# Formation energy, maximum zone-centre phonon frequency without LO shift and shear modulus across crystals of space group P2

This page lists the formation energy, maximum zone-centre phonon frequency without LO shift and shear modulus of 13 crystals of space group P2. I calculated all values with SevenNet-l3i5 in SevenNet.

| crystal | formation energy (eV/atom) | max. phonon at Γ, no LO shift (cm⁻¹) | shear modulus (GPa) |
|---|---|---|---|
| TaNbVSi6 | -0.4763 | 402 | 69 |
| LaScTa2O8 | -3.1795 | 781 | 47 |
| LuScTa2O8 | -3.2367 | 797 | 64 |
| LaLuTa2O8 | -3.2524 | 780 | 40 |
| TiTaMoSi6 | -0.5151 | 398 | 64 |
| ZrMoSi4 | -0.5062 | 391 | 61 |
| TiNbVSi6 | -0.5218 | 398 | 63 |
| LuTa2AlO8 | -3.0613 | 802 | 66 |
| LaYTa2O8 | -3.2463 | 775 | 58 |
| Y2TaNbO8 | -3.1690 | 780 | 62 |
| Li6NbAsO8 | -2.0721 | 761 | 49 |
| ZnCd5SeS5 | -0.6649 | 276 | 16 |
| NbVWSi6 | -0.4234 | 381 | 63 |

On the whole, maximum zone-centre phonon frequency without LO shift falls as formation energy rises in this table, with some exceptions. One exception is TaNbVSi6: its formation energy is higher than that of ZnCd5SeS5 (-0.4763 eV/atom against -0.6649 eV/atom), yet its maximum zone-centre phonon frequency without LO shift is higher (402 cm⁻¹ against 276 cm⁻¹).

Formation energy ranges from -3.2524 eV/atom for LaLuTa2O8 up to -0.4234 eV/atom for NbVWSi6. For the crystals that contain oxygen, 7 in all, the formation energy averages -3.0310 eV/atom. For the remaining ones it averages -0.5180 eV/atom.